# Calculated electron affinity and ionisation energy for films with (110) faces

The table below lists the electron affinity and ionisation energy of 9 films with (110) faces, calculated with HSE06@PBE in GPAW 26.7.0. The structures used were not relaxed with the present method but had been relaxed earlier with PBE.

```
crystal      crystal structure              film  electron affinity (eV)  ionisation energy (eV)
CdTe(110)          zinc blende             4.7 Å                     3.2                     5.9
InP(110)           zinc blende            16.9 Å                     4.1                     5.6
GaN(110)           zinc blende             9.6 Å                     4.0                     6.6
ZnTe(110)          zinc blende             6.5 Å                     3.3                     5.8
LiZnN(110)        half-Heusler             5.2 Å                     3.5                     5.0
InAgS2(110)              I-42d             6.3 Å                     4.2                     6.6
SiGe(110)          zinc blende  21.8 Å, H-capped                     3.4                     4.8
ZnO(110)           zinc blende            11.5 Å                     4.9                     7.5
CdS(110)           zinc blende            12.6 Å                     4.4                     6.7
```

- On the whole, ionisation energy increases along with electron affinity: where the electron affinity is larger, the ionisation energy is usually higher too.
- Exceptions exist, such as LiZnN(110) compared with CdTe(110). The electron affinity of LiZnN(110) (3.5 eV) is larger than that of CdTe(110) (3.2 eV), but its ionisation energy (5.0 eV) is lower than 5.9 eV.
- The highest ionisation energy in the table is found for ZnO(110) (7.5 eV), and the lowest ionisation energy for SiGe(110) (4.8 eV).